Crystals that contain fluorine: Poisson's ratio and density

The Poisson's ratio and density of 15 crystals that contain fluorine were calculated with PET-MAD-S 1.6, using UPET, and are given in the table.

| crystal | structure | Poisson's ratio | density (g/cm³) |
|---|---|---|---|
| SnPb3F8 | Pm-3m | 0.3575 | 7.224 |
| NaAgAu2F8 | I422 | 0.3307 | 6.541 |
| YAg2Te2F | Cmmm | 0.3074 | 6.103 |
| CsZnF3 | cubic perovskite | 0.2980 | 5.666 |
| SrCdF4 | P4/mmm | 0.3694 | 5.266 |
| Cs2MgZnF6 | Fm-3m | 0.2926 | 5.250 |
| AgGeF6 | P-1 | 0.2581 | 4.671 |
| Ba2HF3 | R3m | 0.2759 | 4.631 |
| Cs3RbF4 | Pm-3m | 0.2949 | 4.447 |
| BaMgBr2F2 | Cm | 0.3092 | 4.225 |
| RbKZrF6 | P-3m1 | 0.2685 | 3.695 |
| BaMgCl2F2 | Cm | 0.3491 | 3.532 |
| YInF6 | P4/mmm | 0.3335 | 3.448 |
| LiGaF4 | P-43m | 0.3056 | 3.432 |
| Ca4Cl5F3 | Pm | 0.3197 | 2.787 |

- No clear relation between Poisson's ratio and density shows in this table.
- The density of SnPb3F8, 7.224 g/cm³, is the highest in the table. That of Ca4Cl5F3, 2.787 g/cm³, is the lowest.
- For the 3 crystals that contain silver, mean density is 5.772 g/cm³. For all others it is 4.467 g/cm³.

These results do not tell whether every crystal here can be made, and some exist only on paper.